Table below has 11 crystals that contain lead. Columns: Poisson's ratio and Young's modulus. All values calculated with rev-vdW-DF2 in VASP.

| crystal | Poisson's ratio | Young's modulus (GPa) |
|---|---|---|
| PbTe (rock salt) | 0.248 | 63 |
| Pb4Se3S (Pmm2) | 0.262 | 70 |
| Pb4TeSe3 (Pm-3m) | 0.263 | 67 |
| PbSe (P6_3mc) | 0.282 | 30 |
| PbSe (NiAs type) | 0.294 | 60 |
| PbO (P4/nmm) | 0.298 | 43 |
| GePbO2 (P4mm) | 0.299 | 51 |
| SnPb3O6 (R3) | 0.304 | 65 |
| ZrPbBr6 (P312) | 0.320 | 11 |
| TiPbBr6 (P312) | 0.328 | 12 |
| HgPbS2 (R3m) | 0.395 | 25 |

Pb4Se3S has the highest Young's modulus in the table, 70 GPa. ZrPbBr6 has the lowest, 11 GPa. Where the Poisson's ratio is higher, the Young's modulus is mostly lower.

Not all pairs follow. For SnPb3O6, Poisson's ratio is 0.304 and Young's modulus is 65 GPa. For PbSe (P6_3mc), Poisson's ratio is 0.282 and Young's modulus is 30 GPa. So the higher Poisson's ratio comes with the higher Young's modulus here. A further exception is Pb4TeSe3 versus PbTe. Pb4TeSe3 has Poisson's ratio 0.263 and Young's modulus 67 GPa. PbTe has Poisson's ratio 0.248 and Young's modulus 63 GPa. The higher Poisson's ratio goes with the higher Young's modulus here too.